## Calculated density of states near the Fermi level, longitudinal speed of sound, Poisson's ratio and elastic constant C11 of elemental crystals

Below are 10 elemental crystals. For each one, VASP calculations at the LAK level give the density of states near the Fermi level, longitudinal speed of sound, Poisson's ratio and elastic constant C11 shown.

| crystal | structure | DOS within 0.2 eV of the Fermi level (states/eV per atom) | longitudinal speed of sound (km/s) | Poisson's ratio | C11 (GPa) |
|---|---|---|---|---|---|
| Ti | fcc | 1.50 | 6.158 | 0.323 | 133.8 |
| Cr | bcc | 0.57 | 7.720 | 0.283 | 511.0 |
| Rh | fcc | 1.37 | 5.840 | 0.248 | 359.3 |
| Sn | diamond | 0.03 | 3.601 | 0.227 | 58.1 |
| Mo | bcc | 0.54 | 6.391 | 0.296 | 451.2 |
| Co | fcc | 0.63 | 6.053 | 0.281 | 242.1 |
| Ru | fcc | 1.11 | 6.484 | 0.254 | 422.5 |
| Ni | fcc | 1.17 | 6.299 | 0.275 | 296.2 |
| Pt | fcc | 1.85 | 3.498 | 0.436 | 245.4 |
| Au | fcc | 0.28 | 2.619 | 0.443 | 110.5 |

As the elastic constant C11 rises, the longitudinal speed of sound tends to rise too. Rh and Ti go against the tendency. The elastic constant C11 of Rh is higher (359.3 GPa, compared with 133.8 GPa), and still its longitudinal speed of sound is lower: 5.840 km/s compared with 6.158 km/s. The elastic constant C11 ranges from 58.1 GPa for Sn up to 511.0 GPa for Cr. A similar elastic constant C11 does not guarantee a similar longitudinal speed of sound: Co and Pt have 242.1 GPa and 245.4 GPa, but 6.053 km/s and 3.498 km/s.